For each of 13 point defects in crystals that contain indium, the table lists the density of states near the Fermi level and defect formation energy. These are computed values, obtained with r2SCAN as implemented in VASP.

```
crystal	crystal structure	defect	DOS within 0.4 eV of the Fermi level (states/eV per atom)	defect formation energy (eV)
Sc6In2O	Fm-3m	O vacancy, cell of 35 atoms	1.050	6.507
Y2InCu	P4/mmm	Cu vacancy, cell of 31 atoms	0.742	0.746
Cr6InSi	Pm-3	Si vacancy, cell of 31 atoms	0.722	4.044
InC	rock salt	B interstitial, cell of 33 atoms	0.481	-0.346
Ca3InO	Pm-3m	In vacancy, cell of 34 atoms	0.426	1.855
In2Ir	antifluorite	Ir interstitial, cell of 25 atoms	0.412	-0.097
In4Au	I4/mmm	Au vacancy, cell of 24 atoms	0.394	-0.375
GaInTe2	P4/mmm	Ga vacancy, cell of 31 atoms	0.382	0.277
InAg6Sn	P4/mmm	In vacancy, cell of 31 atoms	0.310	0.827
In3AsPN	P3m1	N vacancy, cell of 23 atoms	0.167	0.283
GaIn3Sb4	R3m	In-on-Sb antisite (site 4 of 4), cell of 32 atoms	0.160	1.389
In4As2PN	R3m	P vacancy, cell of 31 atoms	0.125	2.241
Ga6InSb5As2	R3m	As interstitial, cell of 43 atoms	0.101	2.221
```

The defect formation energy does not follow the density of states near the Fermi level in any clear way here. No crystal in the table exceeds the density of states near the Fermi level of the O vacancy in Sc6In2O, which is 1.050 states/eV per atom, and none falls below that of the As interstitial in Ga6InSb5As2, which is 0.101 states/eV per atom. The 3 crystals that contain arsenic have a mean density of states near the Fermi level of 0.131 states/eV per atom. For the others, the mean is 0.508 states/eV per atom.

For the defects, two conventions apply: they are neutral, and atoms are exchanged with the pure elements.